The table lists the formation energy, mean nearest-neighbour distance and density of 12 crystals that contain aluminium, which we calculate with PET-MAD-S 1.6 in UPET. We compute the mean atomic mass from the formula rather than from the simulations.

| crystal | structure | formation energy (eV/atom) | mean nearest-neighbour distance (Å) | density (g/cm³) | mean atomic mass (u) |
|---|---|---|---|---|---|
| YAl3N4 | Cm | -1.48 | 1.931 | 3.83 | 28.2 |
| NaAlGa | P4/nmm | -0.13 | 2.804 | 3.10 | 39.9 |
| Al2AsP | P2_1/m | -0.36 | 2.378 | 2.96 | 40.0 |
| ScAlIn2N4 | Pm | -0.89 | 2.008 | 5.35 | 44.7 |
| Sc2AlIn3N6 | C2/m | -0.88 | 2.175 | 6.61 | 45.4 |
| AlGa2InS6 | R3 | -0.81 | 2.403 | 4.16 | 47.4 |
| LuAl8Cu4 | I4/mmm | -0.33 | 2.603 | 5.61 | 49.6 |
| AlMoSi | P3_212 | -0.44 | 2.597 | 5.91 | 50.3 |
| AlCuAg | R3m | -0.01 | 2.604 | 7.46 | 66.1 |
| Al3Ga4Sb3As4 | R3m | -0.37 | 2.502 | 4.77 | 73.2 |
| AlGaW2B2 | C2/m | -0.26 | 2.162 | 11.70 | 81.0 |
| AlGa3Sb4 | P-4m2 | -0.24 | 2.662 | 5.16 | 90.4 |

NaAlGa has the largest mean nearest-neighbour distance in the table (2.804 Å), and YAl3N4 has the smallest mean nearest-neighbour distance (1.931 Å). The table shows a tendency for the formation energy to increase with the mean nearest-neighbour distance. A comparison of AlMoSi and AlGaW2B2 runs against this tendency. AlMoSi has the larger mean nearest-neighbour distance of the two (2.597 Å against 2.162 Å), while its formation energy (-0.44 eV/atom) is lower than that of AlGaW2B2 (-0.26 eV/atom). Sc2AlIn3N6 and AlGaW2B2 have nearly the same mean nearest-neighbour distance (2.175 Å and 2.162 Å), but clearly different values of the formation energy (-0.88 eV/atom and -0.26 eV/atom).